Calculated heat capacity at 300 K and volume per atom across crystals that contain titanium

Below are 8 crystals that contain titanium. For each one the table gives the heat capacity at 300 K and volume per atom, as calculated with PBEsol in VASP.

| crystal | structure | isobaric heat capacity at 300 K (J/(K·mol of atoms)) | volume per atom (Å³) |
|---|---|---|---|
| TiAlAg | P6_3/mmc | 24 | 16.143 |
| TiCu | Pnma | 25 | 13.943 |
| TiAlRhRu | P4mm | 23 | 13.722 |
| TiInN2 | P4/mmm | 21 | 11.111 |
| HfTiN2 | P4/mmm | 20 | 10.446 |
| TiZnO3 | R-3 | 20 | 10.263 |
| Ti3InN4 | Pm-3m | 20 | 10.205 |
| HfTi3N4 | Pm-3m | 19 | 9.916 |

- The largest volume per atom in the table belongs to TiAlAg (16.143 Å³). The smallest volume per atom belongs to HfTi3N4 (9.916 Å³).
- On the whole, volume per atom and heat capacity at 300 K go together here: where the volume per atom is larger, the heat capacity at 300 K is usually higher too.
- Counterexample: TiAlAg, volume per atom 16.143 Å³, heat capacity at 300 K 24 J/(K·mol of atoms), against TiCu, volume per atom 13.943 Å³, heat capacity at 300 K 25 J/(K·mol of atoms). The volume per atom is larger for TiAlAg, the heat capacity at 300 K lower.
- The 4 crystals that contain nitrogen have a mean volume per atom of 10.419 Å³. The rest average 13.518 Å³.